We calculated the minimum direct gaps of 9 crystals with the zinc-blende structure with PBE0@PBE in GPAW 26.7.0. The table reports the results. Before these calculations, the structures were relaxed with PBE. The mean atomic mass is not a result of the calculations. It follows directly from the formula.

```
crystal,minimum direct gap (eV),mean atomic mass (u)
BN,11.28,12.4
LiCl,7.98,21.2
BeS,7.53,20.5
SiC,6.39,20.0
BAs,4.72,42.9
ZnO,3.07,40.7
ZnSe,2.86,72.2
SiGe,2.71,50.4
AlSb,2.57,74.4
```

- Among these crystals, BN reaches the largest minimum direct gap. The crystal with the smallest minimum direct gap is AlSb.
- Where the minimum direct gap is larger, the mean atomic mass is usually lower.
- The tendency does not hold for LiCl and SiC. Although the minimum direct gap is larger for LiCl, at 7.98 eV compared with 6.39 eV, its mean atomic mass of 21.2 u is higher than the 20.0 u of SiC.